**Maximum zone-centre phonon frequency without LO shift, minimum optical phonon frequency, minimum direct gap and mean nearest-neighbour distance for a set of crystals of three elements**

I calculated the maximum zone-centre phonon frequency without LO shift, minimum optical phonon frequency, minimum direct gap and mean nearest-neighbour distance of 7 crystals of three elements with PBE in VASP, and the results are in the table below.

| crystal | structure | max. phonon at Γ, no LO shift (cm⁻¹) | min. optical phonon at Γ (cm⁻¹) | minimum direct gap (eV) | mean nearest-neighbour distance (Å) |
|---|---|---|---|---|---|
| Al2SbP | P3m1 | 402 | 69.3 | 0.201 | 2.47 |
| KCaF3 | cubic perovskite | 402 | -36.5 | 6.300 | 2.43 |
| MgZn2O3 | P-3m1 | 542 | 108.7 | 1.703 | 2.14 |
| YAlN2 | I4_1/amd | 631 | -296.9 | 1.157 | 2.05 |
| GaSbN2 | P3m1 | 634 | 68.8 | 0.693 | 2.03 |
| Li2HfN2 | P-3m1 | 635 | 188.9 | 2.686 | 2.10 |
| GaBiO3 | R-3c | 643 | -144.7 | 2.517 | 2.08 |

The mean nearest-neighbour distance ranges from 2.03 Å for GaSbN2 to 2.47 Å for Al2SbP. Looking down the columns, the crystals with the higher maximum zone-centre phonon frequency without LO shift usually have the smaller mean nearest-neighbour distance. This does not hold for Li2HfN2 and YAlN2. Although Li2HfN2 has a higher maximum zone-centre phonon frequency without LO shift, 635 cm⁻¹ against 631 cm⁻¹, its mean nearest-neighbour distance of 2.10 Å is larger than the 2.05 Å of YAlN2.

Where a phonon frequency in the table is negative, read it as imaginary. The structure is then not stable in this form.